Calculated Young's modulus and Debye temperature across crystals of space group Immm

Calculations with MACE-MPA-0 in MACE 0.3.16 supplied the Young's modulus and Debye temperature shown here for 10 crystals of space group Immm.

```json
[
  {"crystal": "Hf3CN2", "Young's modulus (GPa)": 451.90, "elastic Debye temperature (K)": 533},
  {"crystal": "VW2Si6", "Young's modulus (GPa)": 412.67, "elastic Debye temperature (K)": 630},
  {"crystal": "TiSi2GeO8", "Young's modulus (GPa)": 395.48, "elastic Debye temperature (K)": 930},
  {"crystal": "LuY2N3", "Young's modulus (GPa)": 293.82, "elastic Debye temperature (K)": 544},
  {"crystal": "Y2ScIn2N5", "Young's modulus (GPa)": 251.47, "elastic Debye temperature (K)": 551},
  {"crystal": "Ti2TaRuO8", "Young's modulus (GPa)": 226.31, "elastic Debye temperature (K)": 552},
  {"crystal": "Co4NiSi10", "Young's modulus (GPa)": 188.80, "elastic Debye temperature (K)": 540},
  {"crystal": "Sr3Cu2O5", "Young's modulus (GPa)": 144.64, "elastic Debye temperature (K)": 442},
  {"crystal": "Y2ScSb3", "Young's modulus (GPa)": 90.77, "elastic Debye temperature (K)": 273},
  {"crystal": "MgMn3F8", "Young's modulus (GPa)": 80.36, "elastic Debye temperature (K)": 411}
]
```

As a rule, though not always, the entries with a higher Young's modulus also show a higher Debye temperature. For Hf3CN2 (Young's modulus 451.90 GPa, Debye temperature 533 K) and Ti2TaRuO8 (Young's modulus 226.31 GPa, Debye temperature 552 K), the tendency fails: the higher Young's modulus belongs to Hf3CN2, yet its Debye temperature is lower. At 451.90 GPa, the Young's modulus of Hf3CN2 is the highest listed. MgMn3F8 sits at the other end with 80.36 GPa.